## Density of states near the Fermi level, band gap, work function and surface energy of films with (11-20) faces

Values: density of states near the Fermi level, band gap, work function and surface energy of 10 films with (11-20) faces, obtained from PBE calculations run in VASP.

| crystal | crystal structure | film | DOS within 0.2 eV of the Fermi level (states/eV per atom) | band gap (eV) | work function (eV) | surface energy (J/m²) |
|---|---|---|---|---|---|---|
| VMoN2(11-20) | P-6m2 | 4.2 Å | 0.8 | 0.000 | 3.99 | 2.593 |
| MoB2(11-20) | R-3m | 6.0 Å | 0.5 | 0.000 | 4.78 | 2.962 |
| Nb2WCN2(11-20) | P3m1 | 5.9 Å | 0.6 | 0.000 | 4.18 | 2.990 |
| ZrTaN2(11-20) | P-6m2 | 9.2 Å | 0.5 | 0.000 | 3.89 | 2.283 |
| CdSnSb2(11-20) | R3m | 7.1 Å | 0.5 | 0.000 | 4.74 | 0.342 |
| Ti3WC4(11-20) | R-3m | 7.7 Å | 0.4 | 0.000 | 4.02 | 3.249 |
| Al4AuPd(11-20) | R-3m | 8.5 Å | 0.4 | 0.000 | 4.42 | 1.196 |
| Al(11-20) | hcp | 4.3 Å | 0.4 | 0.000 | 4.14 | 0.949 |
| TiMoN2(11-20) | P-6m2 | 5.8 Å | 0.9 | 0.000 | 3.98 | 2.054 |
| VCoP2(11-20) | P6_3/mmc | 4.9 Å | 0.5 | 0.000 | 4.89 | 1.809 |

Sorting by surface energy gives no clear order in work function.